The maximum atomic spin moment and substitution energy of selenium-doped crystals

In this table you will find 9 selenium-doped crystals. I computed their maximum atomic spin moment and substitution energy with PBEsol, running Quantum ESPRESSO.

```
crystal    crystal structure                                                               defect  max. spin moment of an atom (μB)  substitution energy (eV)
BeSiN2                Pna2_1                                           Se-doped, cell of 64 atoms                             0.071                      6.95
Y2C3N6                  C2/m                                           Se-doped, cell of 33 atoms                             0.097                      3.93
Si2GeN4               P2_1/m                                           Se-doped, cell of 28 atoms                             0.201                      4.75
Cs2YAgCl6              Fm-3m                                           Se-doped, cell of 30 atoms                             0.404                      2.89
LiF                rock salt                                           Se-doped, cell of 32 atoms                             0.425                      7.85
Mg3Br4F2              I4/mmm                                           Se-doped, cell of 36 atoms                             0.470                      2.32
YClO                  P4/nmm  Se-doped, −1.5% biaxial strain in the (001) plane, cell of 24 atoms                             0.507                      3.15
KBr                CsCl type                                           Se-doped, cell of 32 atoms                             0.642                      3.07
MnS                     R-3m                                           Se-doped, cell of 28 atoms                             3.946                      0.48
```

On the whole, crystals with a larger maximum atomic spin moment have a lower substitution energy, though the rule is not strict. Compare Se-doped LiF and Se-doped Y2C3N6. The maximum atomic spin moment is 0.425 μB for Se-doped LiF and 0.097 μB for Se-doped Y2C3N6, the substitution energy 7.85 eV and 3.93 eV. Here the crystal with the larger maximum atomic spin moment has the higher substitution energy, contrary to the trend. At one end of the range in maximum atomic spin moment stands Se-doped MnS with 3.946 μB, at the other Se-doped BeSiN2 with 0.071 μB.